Films that contain titanium compared by electron affinity, minimum direct gap, surface energy and ionisation energy

Using CP2K 2026.2 at the LDA level, we computed the electron affinity, minimum direct gap, surface energy and ionisation energy of 6 films that contain titanium. The table collects these results.

| crystal | crystal structure | film | electron affinity (eV) | minimum direct gap (eV) | surface energy (J/m²) | ionisation energy (eV) |
|---|---|---|---|---|---|---|
| ZrTiO4(010) | Pc | 14.8 Å | 4.919 | 2.71 | 1.412 | 7.556 |
| TiO2(001) | rutile | 8.8 Å | 4.162 | 2.44 | 1.530 | 6.572 |
| KLaTi2O6(100) | I-42m | 8.2 Å | 4.167 | 2.34 | 1.283 | 6.502 |
| TiSnO4(010) | Cmmm | 10.0 Å | 5.913 | 1.56 | 1.060 | 7.470 |
| TiSnS4(110) | Imma | 10.0 Å | 5.469 | 0.76 | 0.446 | 6.232 |
| TiSiO4(100) | Cmmm | 9.4 Å | 7.188 | 0.63 | 1.219 | 7.819 |

Compare the minimum direct gap with the electron affinity: where the first is larger, the second is usually smaller. A counterexample is found in ZrTiO4(010) and TiO2(001): 2.71 eV against 2.44 eV in minimum direct gap, so ZrTiO4(010) has the larger minimum direct gap, but 4.919 eV against 4.162 eV in electron affinity, so its electron affinity is larger. The minimum direct gap ranges from 0.63 eV for TiSiO4(100) to 2.71 eV for ZrTiO4(010).